## Formation energy, band gap on the k-point mesh and maximum atomic spin moment in crystals that contain vanadium

Calculated with PBE+U in VASP: formation energy, band gap on the k-point mesh and maximum atomic spin moment of 13 crystals that contain vanadium. Gaps under 0.1 eV are given as zero.

| crystal | formation energy (eV/atom) | gap on the k-point mesh (eV) | max. spin moment of an atom (μB) |
|---|---|---|---|
| Cs3V2F9 (P6_3/mmc) | -3.201 | 2.3 | 1.9 |
| BaVSi2O7 (Cmcm) | -3.144 | 2.9 | 1.1 |
| Sr3NbV2O9 (P1) | -3.049 | 0.8 | 1.7 |
| Ba2Sr2V2O9 (P6_3/m) | -2.940 | 2.5 | 0.0 |
| Sr2VWO6 (Fm-3m) | -2.812 | 0.9 | 2.5 |
| Eu2V2O5 (Ima2) | -2.799 | 0.8 | 6.7 |
| Ba2VGaO6 (Fm-3m) | -2.734 | 1.7 | 0.0 |
| CaV2GeO6 (Cc) | -2.574 | 0.9 | 2.0 |
| MgV2CdO7 (Ima2) | -2.280 | 1.7 | 0.0 |
| VTl2SiO5 (P4/nmm) | -2.155 | 0.0 | 1.0 |
| V3MnHgO10 (C2/m) | -1.946 | 0.4 | 3.0 |
| V3Ag2SbO8 (C2/m) | -1.871 | 0.8 | 1.9 |
| V3NiAg2O10 (Pm) | -1.705 | 0.0 | 1.8 |

As a rule, where the band gap on the k-point mesh is larger, the formation energy is lower. The tendency does not always hold. For MgV2CdO7, the band gap on the k-point mesh is larger than for Sr3NbV2O9 (1.7 eV against 0.8 eV), and still its formation energy is higher (-2.280 eV/atom against -3.049 eV/atom). -1.705 eV/atom for V3NiAg2O10 is the highest formation energy listed. The lowest is -3.201 eV/atom, for Cs3V2F9.